The table below lists the maximum shift of a host atom, outward shift of the neighbours and defect formation energy of 19 point defects in crystals that contain antimony, all calculated with PBEsol in VASP 6.6.1.

```
crystal,crystal structure,defect,max. shift of a host atom (Å),mean outward shift of neighbours (Å),defect formation energy (eV)
Al2SbAs,C222,"Sb vacancy (site 1 of 2), cell of 23 atoms",0.899,-0.3,3.24
GaIn3SbP3,Pm,"P vacancy (next to 4 In), cell of 31 atoms",0.879,-0.2,1.39
Ga3In4Sb3As4,Cm,"Sb vacancy (next to 4 In), cell of 27 atoms",0.802,-0.4,1.82
Al3In3Sb4As2,P3m1,"Al vacancy (site 2 of 3), cell of 47 atoms",0.608,-0.3,2.48
NaSbTeSe,R3m,"Se-on-Na antisite, cell of 28 atoms",0.599,-0.1,2.46
Al3InSb2As2,Pmm2,"In vacancy, cell of 31 atoms",0.583,-0.4,2.08
Na2Sb4O11,R-3c,"O vacancy (site 3 of 3), cell of 33 atoms",0.515,-0.1,3.19
AlGa2BSb4,R3m,"Ga vacancy (site 2 of 2), cell of 31 atoms",0.420,-0.3,1.45
Ga2InSbAs2,P3m1,"In-on-As antisite (next to 1 Ga and 3 In), cell of 24 atoms",0.270,0.1,1.86
Na2Mn2SbAs,P4mm,"Sb vacancy, cell of 23 atoms",0.265,-0.2,2.79
Ga2SbAs,P3m1,"Sb-on-Ga antisite (next to 1 As and 3 Sb), cell of 36 atoms",0.257,0.2,1.80
FeCo2WSb2,Pmma,"Co vacancy (next to 2 Fe, 5 Sb and 4 W), cell of 23 atoms",0.222,0.0,-0.12
Bi3SbSe6,–,"Se vacancy (site 1 of 6), sheet, cell of 19 atoms",0.180,-0.1,1.46
Al4Sb3As,Cm,"Sb-on-As antisite, cell of 32 atoms",0.157,0.2,0.52
Ti3Sb,Pm-3n,"Ti-on-Sb antisite, cell of 32 atoms",0.083,-0.1,-0.09
Li4Ag2BiSb,P4/nmm,"Bi-on-Sb antisite, cell of 32 atoms",0.076,0.0,0.30
In3Bi2Sb,P3m1,"Bi-on-Sb antisite, cell of 24 atoms",0.065,0.1,0.24
B5SbAs4,R3m,"B vacancy (site 3 of 5), cell of 29 atoms",0.063,0.0,2.24
Al2GaSb3,P3m1,"Ga-on-Al antisite (site 2 of 2), cell of 24 atoms",0.017,0.0,0.00
```

Where the outward shift of the neighbours is larger, the maximum shift of a host atom is mostly smaller. Against this trend, the In-on-As antisite in Ga2InSbAs2 has a larger outward shift of the neighbours than the Ti-on-Sb antisite in Ti3Sb (0.1 Å and -0.1 Å), but a maximum shift of a host atom that is larger, 0.270 Å as opposed to 0.083 Å.

Further, the maximum shift of a host atom of the Sb-on-Ga antisite in Ga2SbAs (0.257 Å) is larger than that of the Bi-on-Sb antisite in Li4Ag2BiSb (0.076 Å), even though the Sb-on-Ga antisite in Ga2SbAs has the larger outward shift of the neighbours of the two, with 0.2 Å against 0.0 Å. Among these crystals, the largest maximum shift of a host atom belongs to the Sb vacancy in Al2SbAs (0.899 Å) and the smallest maximum shift of a host atom to the Ga-on-Al antisite in Al2GaSb3 (0.017 Å).

In what follows, defects are neutral, and each energy assumes that atoms are exchanged with the pure elements.